### Calculated volumes per atom of crystals of space group Cmcm

For 18 crystals of space group Cmcm, the volumes per atom were calculated with MACE-MPA-0, using MACE, and the results are collected in the table. Unlike the other columns, the mean atomic mass needs no calculation. It is fixed by the chemical formula.

| crystal | volume per atom (Å³) | mean atomic mass (u) |
|---|---|---|
| InPbI3 | 43.33 | 141 |
| Ba4BiAs | 42.20 | 139 |
| LaGe | 29.22 | 106 |
| CsLuCdS3 | 29.10 | 86 |
| CaAg | 27.38 | 74 |
| Ca4SbPO | 24.34 | 47 |
| YAlGe | 20.39 | 63 |
| La2PbO4 | 18.24 | 78 |
| ZrGe2 | 18.22 | 79 |
| ZrSi | 17.58 | 60 |
| Ti2Ta | 17.52 | 92 |
| CeNiSi2 | 17.15 | 64 |
| Pt3Si2 | 15.27 | 128 |
| MgTeO4 | 13.76 | 36 |
| Ca3Sn2O7 | 13.59 | 39 |
| CeGdCuO4 | 13.21 | 61 |
| CaTi2O4 | 11.02 | 29 |
| Cr4O5 | 10.61 | 32 |

Of all crystals in the table, InPbI3 has the largest volume per atom, at 43.33 Å³, and Cr4O5 the smallest, at 10.61 Å³. Crystals with a higher mean atomic mass tend to have a larger volume per atom as well. Compare Pt3Si2 with Ca4SbPO: although Pt3Si2 has the higher mean atomic mass, 128 u as opposed to 47 u, its volume per atom (15.27 Å³) is smaller than that of Ca4SbPO (24.34 Å³). The 7 crystals that contain oxygen have a mean volume per atom of 14.97 Å³, the others one of 25.21 Å³.